# Elastic constant C33, volume per atom and minimum optical phonon frequency: values for crystals that contain antimony

For each of 9 crystals that contain antimony, the table records the elastic constant C33, volume per atom and minimum optical phonon frequency as calculated with MACE-MPA-0 in MACE 0.3.16.

```
crystal,C33 (GPa),volume per atom (Å³),min. optical phonon at Γ (cm⁻¹)
SnSb7 (R3m),34,32.3,44
Na7Pt4Sb (R3),43,26.6,28
NaSb (P4/mmm),66,26.5,96
SrCd2SbP (P3m1),67,27.9,60
Al4InSb5 (R3m),91,31.0,31
YSc2Al2Sb5 (R3m),99,25.7,42
Ag3Pd3Sb2 (I-4m2),125,18.1,50
Al4Sb2AsN (R3m),137,22.8,45
InAg5SbO6 (P312),203,14.7,36
```

Crystals with a larger volume per atom tend to have a lower elastic constant C33, although the relation is not strict. Compared with Na7Pt4Sb, Al4InSb5 has the larger volume per atom (31.0 Å³ against 26.6 Å³) and yet the higher elastic constant C33 (91 GPa against 43 GPa). At one end of the range stands InAg5SbO6, with an elastic constant C33 of 203 GPa. At the other stands SnSb7, with 34 GPa. Whether every one of these crystals can actually be made is not shown by such calculations. Some are known only on paper.